Calculated minimum direct gaps of crystals that contain silicon

The table lists the minimum direct gaps of 10 crystals that contain silicon, which we calculate with optB88-vdW in VASP. We first relax all structures with PBE and then run the calculations on them. We take the mean atomic mass directly from the formula, not from the calculations.

| crystal | structure | minimum direct gap (eV) | mean atomic mass (u) |
|---|---|---|---|
| Si3N4 | P31c | 4.785 | 20 |
| TiSi2O6 | C2 | 4.165 | 22 |
| ZnSiO3 | Pmn2_1 | 2.621 | 28 |
| Si9Ge | Cm | 1.027 | 33 |
| CdSiO3 | Pmn2_1 | 1.739 | 38 |
| SiGe2PbO8 | C2 | 1.626 | 42 |
| SiGePbO6 | P2 | 1.525 | 45 |
| HfSiO4 | I4_1md | 3.238 | 45 |
| La3Si2N3O4 | Immm | 1.538 | 48 |
| SiGe | Pnma | 0.266 | 50 |

The table shows a tendency for the mean atomic mass to decrease as the minimum direct gap increases. A comparison of HfSiO4 and Si9Ge runs against this tendency. HfSiO4 has the larger minimum direct gap of the two (3.238 eV against 1.027 eV), while its mean atomic mass (45 u) is higher than that of Si9Ge (33 u).